### Calculated minimum direct gap and density for crystals that contain sulfur

This table covers 13 crystals that contain sulfur and gives minimum direct gap and density for each. The values come from r2SCAN calculations run in the unnamed code.

```
crystal     structure  minimum direct gap (eV)  density (g/cm³)
Ca3SiS           Imma                    0.875            2.113
Li2ZnSiS4      Pmn2_1                    3.407            2.534
Mg5CdS6          C2/m                    2.669            3.256
LiCdAgSiS4        I-4                    2.436            3.731
ZnGeS3            R-3                    1.470            3.931
TiZnCu2S4      Pmn2_1                    1.105            4.050
CaCu2S2         P-3m1                    1.621            4.495
ZnAg2SnS4         I-4                    0.958            4.770
Zn5Te2S3          R3m                    0.758            4.892
HfTiS4          P-4m2                    0.571            5.055
Mg3Hg3SeS5       P3m1                    0.503            5.080
Cd5TeSe2S2      I-4m2                    0.931            5.301
Pb5Te2Se2S        R3m                    0.854            7.957
```

- Crystals with a larger minimum direct gap tend to have a lower density.
- One exception is CaCu2S2. Its minimum direct gap is larger than that of Ca3SiS, 1.621 eV against 0.875 eV. Yet its density is higher, 4.495 g/cm³ against 2.113 g/cm³.
- Compare also Cd5TeSe2S2 and Zn5Te2S3. Cd5TeSe2S2 has the larger minimum direct gap: 0.931 eV, while Zn5Te2S3 has 0.758 eV. Its density is nevertheless higher: 5.301 g/cm³, while Zn5Te2S3 has 4.892 g/cm³.
- The 3 crystals that contain silicon have a mean minimum direct gap of 2.239 eV. The others average 1.144 eV.